# Table of change in volume per atom and distance to the site's neighbours for point defects in crystals that contain nitrogen

We consider 13 point defects in crystals that contain nitrogen. Their change in volume per atom and distance to the site's neighbours were calculated with CP2K 2026.2 at the rev-vdW-DF2 level and are listed below.

| crystal | crystal structure | defect | change in volume (%) | mean distance to neighbours (Å) |
|---|---|---|---|---|
| HfN | rock salt | 6.25% Cd | 1.31 | 2.34 |
| ZrTi3NbN5 | I4mm | 20% S | 13.68 | 2.58 |
| Ta3NbN4 | Cmm2 | 25% S | 11.02 | 2.36 |
| Al2PN | R3m | Si-doped, cell of 28 atoms | 4.42 | 2.39 |
| NbWCN | P3m1 | 25% Ta | -0.24 | 2.23 |
| HfTi3N2 | Amm2 | 16.7% Sn | 4.86 | 2.47 |
| Sc2GaN3 | P-3m1 | Zr-doped, cell of 24 atoms | 0.77 | 2.23 |
| Lu3Sc2N5 | R-3m | 20% O | -0.50 | 2.38 |
| In3P2N | P3m1 | Si-doped, cell of 24 atoms | 4.11 | 2.59 |
| YSc2AlN4 | C2/m | 25% Zr, +1% biaxial strain in the (100) plane | 0.32 | 2.28 |
| ZrAlMoN3 | I4mm | 6.67% S | 3.43 | 2.44 |
| Al2Ga4PN5 | P3m1 | 5% O | 0.79 | 2.03 |
| TaVN2 | P-6 | 16.7% Sb | 3.97 | 2.40 |

Of the crystals listed, ZrTi3NbN5 with 20% S has the largest change in volume per atom, 13.68 %, and Lu3Sc2N5 with 20% O the smallest, -0.50 %. As the distance to the site's neighbours increases, the change in volume per atom mostly increases too.

Compare Lu3Sc2N5 with 20% O with Al2Ga4PN5 with 5% O. The distance to the site's neighbours is larger for Lu3Sc2N5 with 20% O (2.38 Å, against 2.03 Å), while the change in volume per atom of Lu3Sc2N5 with 20% O is smaller (-0.50 %, against 0.79 %). The distance to the site's neighbours of Ta3NbN4 with 25% S, 2.36 Å, lies close to that of Lu3Sc2N5 with 20% O, 2.38 Å. The change in volume per atom, however, is 11.02 % for Ta3NbN4 with 25% S and -0.50 % for Lu3Sc2N5 with 20% O. Separating the 3 crystals that contain niobium from the others gives mean changes in volume per atom of 8.15 % and 2.35 %, respectively.